## Table of distance to the site's neighbours and substitution energy for arsenic-doped crystals

Calculations with PBEsol in the unnamed plane-wave code gave the distance to the site's neighbours and substitution energy of 13 arsenic-doped crystals. The table shows the results.

| crystal | crystal structure | defect | mean distance to neighbours (Å) | substitution energy (eV) |
|---|---|---|---|---|
| ZnCN2 | I-42d | As-doped, cell of 32 atoms | 1.793 | 2.40 |
| Si4GeC2 | R3m | As-doped, cell of 42 atoms | 2.337 | 0.17 |
| Si2Ge | P3m1 | As-doped, cell of 54 atoms | 2.443 | 0.41 |
| GaInP2 | Cm | As-doped, cell of 36 atoms | 2.446 | 0.16 |
| Hf8CN4 | R-3m | As-doped, cell of 26 atoms | 2.454 | 4.34 |
| SrPdP | P6_3/mmc | As-doped, cell of 24 atoms | 2.460 | 0.23 |
| SiSn | Ama2 | As-doped, cell of 32 atoms | 2.472 | -0.43 |
| Ga4SnSb2Te | I-42m | As-doped, cell of 32 atoms | 2.492 | 0.24 |
| PtIrSi2 | P2_1/m | As-doped, cell of 32 atoms | 2.531 | 1.24 |
| Ni6Pt2Si3Ge | Pm | As-doped, cell of 24 atoms | 2.585 | 1.55 |
| PtGe | Pnma | As-doped, cell of 32 atoms | 2.607 | 0.66 |
| TiTaSi4 | Amm2 | As-doped, cell of 30 atoms | 2.650 | 1.06 |
| Ru | hcp | As-doped, cell of 36 atoms | 2.697 | 0.71 |

Knowing the substitution energy of a crystal here says little about its distance to the site's neighbours. Crystals that contain carbon number 3. On average their distance to the site's neighbours is 2.195 Å, against 2.538 Å for the others. Of all crystals here, As-doped Ru has the largest distance to the site's neighbours, with 2.697 Å. At the other end is As-doped ZnCN2, with 1.793 Å.